## Films that contain hafnium and their calculated ionisation energy and band gap

For 18 films that contain hafnium, the ionisation energy and band gap given below were calculated at the HSE06@PBE level using GPAW. The crystal structures had been relaxed beforehand with PBEsol.

\begin{tabular}{lrrrr}
\hline
crystal & crystal structure & film & ionisation energy (eV) & band gap (eV) \\
\hline
Li2HfO3(010) & C2/c & 13.4 Å & 6.6 & 4.788 \\
HfWN2O2(010) & Pc & 15.1 Å & 7.2 & 2.856 \\
Hf2WO6(010) & – & 8 Å, W at the surface & 6.1 & 2.852 \\
Cs2HfCl6(111) & Fm-3m & 17.9 Å & 7.8 & 5.818 \\
Hf3Sn2O10(100) & – & 9 Å, Sn at the surface & 6.7 & 1.926 \\
Hf3S2O4(101) & – & 9 Å, S at the surface & 7.7 & 3.608 \\
HfSO(001) & P2\_13 & 8.4 Å & 5.8 & 3.315 \\
Li2HfF6(10-10) & P-31m & 17.2 Å & 10.6 & 9.745 \\
HfO2(010) & P2\_1/c & 10.3 Å & 4.9 & 3.284 \\
HfSnS4(110) & Imma & 7.7 Å & 6.7 & 1.815 \\
HfSiO4(100) & P4/nbm & 7.5 Å & 8.8 & 5.962 \\
Hf3Se2O4(100) & – & 8 Å, Se at the surface & 6.1 & 1.692 \\
Hf3Sn3Te2S10(110) & – & 8 Å, Te at the surface & 6.1 & 1.064 \\
Hf2In2O7(010) & C2/m & 4.5 Å & 7.8 & 4.124 \\
HfGeO4(010) & P2\_1/m & 5.8 Å & 9.0 & 6.203 \\
HfGeTe4(110) & Cmc2\_1 & 3.8 Å & 5.4 & 1.839 \\
Hf3Sn3S10O2(110) & – & 8 Å, O at the surface & 6.5 & 1.675 \\
Sr2ZrHfO6(100) & I4/m & 5.7 Å & 6.5 & 5.094 \\
\hline
\end{tabular}

The ionisation energy ranges from 4.9 eV for HfO2(010) to 10.6 eV for Li2HfF6(10-10). Band gap and ionisation energy broadly go together in this set, with a larger band gap usually matched by a higher ionisation energy. HfO2(010) and Hf3Sn3S10O2(110) run against this tendency. The band gap of HfO2(010) is larger (3.284 eV against 1.675 eV), yet its ionisation energy is lower (4.9 eV against 6.5 eV).